### Table of densities of states near the Fermi level for a set of crystals of space group P-3m1

Using VASP with r2SCAN, we computed the densities of states near the Fermi level for a set of 9 crystals of space group P-3m1, listed in the table that follows. The geometries used here come from an earlier relaxation with LDA. One column, the mean atomic mass, is simply worked out from the formula rather than calculated.

| crystal | DOS within 0.2 eV of the Fermi level (states/eV per atom) | mean atomic mass (u) |
|---|---|---|
| Ti3WN4 | 0.4 | 47.9 |
| Co2PdSi6 | 0.2 | 43.6 |
| Ta2Te | 0.8 | 163.2 |
| TaVCrC | 0.6 | 74.0 |
| AlCo2Pb2 | 0.8 | 111.8 |
| LiTiS2 | 0.5 | 29.7 |
| Hf2CN | 0.3 | 95.7 |
| Nb2Te | 0.9 | 104.5 |
| CrWMo2N4 | 0.4 | 60.5 |

As a rule, though not without exceptions, a crystal with a higher mean atomic mass in this table also has a higher density of states near the Fermi level. An exception to this trend shows up with Hf2CN and LiTiS2. Although Hf2CN has the higher mean atomic mass of the two (95.7 u against 29.7 u), its density of states near the Fermi level is lower, at 0.3 states/eV per atom against 0.5 states/eV per atom. Among these crystals, Nb2Te has the highest density of states near the Fermi level, at 0.9 states/eV per atom, while Co2PdSi6 has the lowest density of states near the Fermi level, at 0.2 states/eV per atom.